Calculated bulk modulus and formation energy for crystals of space group Pm

Below are calculated values of the bulk modulus and formation energy for 17 crystals of space group Pm, obtained with MACE-MPA-0 in MACE.

| crystal | bulk modulus (GPa) | formation energy (eV/atom) |
|---|---|---|
| Ni8Si7Ge | 161.00 | -0.4834 |
| ReMo3Sb2S4 | 79.65 | -0.4508 |
| La2YScO6 | 78.53 | -3.5915 |
| AlNiCu2Ag | 116.83 | 0.0756 |
| MnFe2PtB4 | 252.23 | -0.2307 |
| PtIr3Si3Ge | 202.29 | -0.6257 |
| Lu4S3O3 | 59.51 | -2.8796 |
| Si5Sn3 | 68.75 | 0.1208 |
| Al5InP4N2 | 98.10 | -0.6011 |
| Ni6PtRuSi8 | 167.06 | -0.5362 |
| Al2In2AsP3 | 77.82 | -0.3722 |
| PtRu3Si3Ge | 192.09 | -0.5588 |
| ScNbNi2 | 132.55 | -0.2955 |
| NiRuSiGe | 157.44 | -0.4224 |
| WMoSbAsP2 | 135.25 | -0.1309 |
| Ga5InAs3P3 | 70.65 | -0.3558 |
| FeCo2Pd5 | 169.97 | -0.0020 |

The highest bulk modulus in the table belongs to MnFe2PtB4, at 252.23 GPa, while Lu4S3O3 has the lowest, at 59.51 GPa. The bulk modulus does not follow the formation energy in any evident way here. For the 4 crystals that contain platinum, the mean bulk modulus comes to 203.42 GPa, and for the rest it comes to 108.16 GPa.